## Aluminium-doped crystals that contain nitrogen compared by change in volume per atom, substitution energy and distance to the site's neighbours

The table lists the change in volume per atom, substitution energy and distance to the site's neighbours of 19 aluminium-doped crystals that contain nitrogen, calculated with MACE-MPA-0 in MACE.

```
crystal     crystal structure                                                              defect  change in volume (%)  substitution energy (eV)  mean distance to neighbours (Å)
BN                zinc blende                                          Al-doped, cell of 54 atoms                   2.4                      2.47                           1.7553
Si2N2O                 Cmc2_1                                          Al-doped, cell of 30 atoms                   0.7                      0.17                           1.8220
Si3Ge3N8                   P3                                          Al-doped, cell of 28 atoms                  −0.2                     −1.90                           1.8614
Si3N4                   I-43d                                          Al-doped, cell of 28 atoms                   1.2                      0.60                           1.8664
Mg2SiGeN4                P2_1                                          Al-doped, cell of 32 atoms                   1.1                      1.16                           1.8821
Si5GeN8                   I-4                                          Al-doped, cell of 56 atoms                   0.5                      0.19                           1.8830
GaN                  wurtzite                                          Al-doped, cell of 48 atoms                  −0.3                     −1.86                           1.9132
Si2GeSn3N8                 Pm                                          Al-doped, cell of 28 atoms                  −4.6                     −2.28                           1.9146
Ge3N4                   Fd-3m                                          Al-doped, cell of 28 atoms                  −0.7                     −2.75                           1.9329
AgBC4N4                 P-43m                                          Al-doped, cell of 40 atoms                   5.0                      0.94                           1.9410
InN                  wurtzite                                          Al-doped, cell of 36 atoms                  −2.4                     −2.65                           1.9538
ZnSiN2                  I-42d                                          Al-doped, cell of 32 atoms                  −0.4                     −1.40                           1.9639
Sn3N4                   Fd-3m                                          Al-doped, cell of 28 atoms                  −2.0                     −2.11                           1.9814
Ga2CuSiN4               P-6m2                                          Al-doped, cell of 32 atoms                   1.4                     −0.47                           1.9959
Ge2SiN4                   R3m                                          Al-doped, cell of 28 atoms                   0.7                     −0.66                           2.0082
ScGaN2                   R-3m  Al-doped, +1% biaxial strain in the (0001) plane, cell of 28 atoms                  −0.3                     −2.15                           2.1257
Sc4GaN5                  R-3m                                          Al-doped, cell of 40 atoms                  −0.4                     −2.05                           2.1302
Sc3InN4                I4/mmm                                          Al-doped, cell of 32 atoms                  −2.3                     −2.41                           2.1721
YSc2N3                  P-3m1                                          Al-doped, cell of 24 atoms                  −2.1                      2.62                           2.2349
```

Al-doped AgBC4N4 has the largest change in volume per atom (5.0 %) and Al-doped Si2GeSn3N8 the smallest (−4.6 %). A higher substitution energy usually goes together with a larger change in volume per atom in this table. The trend is broken by Al-doped YSc2N3 and Al-doped Ge2SiN4. With 2.62 eV, Al-doped YSc2N3 has a higher substitution energy than Al-doped Ge2SiN4 with −0.66 eV, but the change in volume per atom of Al-doped YSc2N3 (−2.1 %) is smaller than that of Al-doped Ge2SiN4 (0.7 %).

The defect energies refer to neutral defects, with atoms exchanged with the pure elements.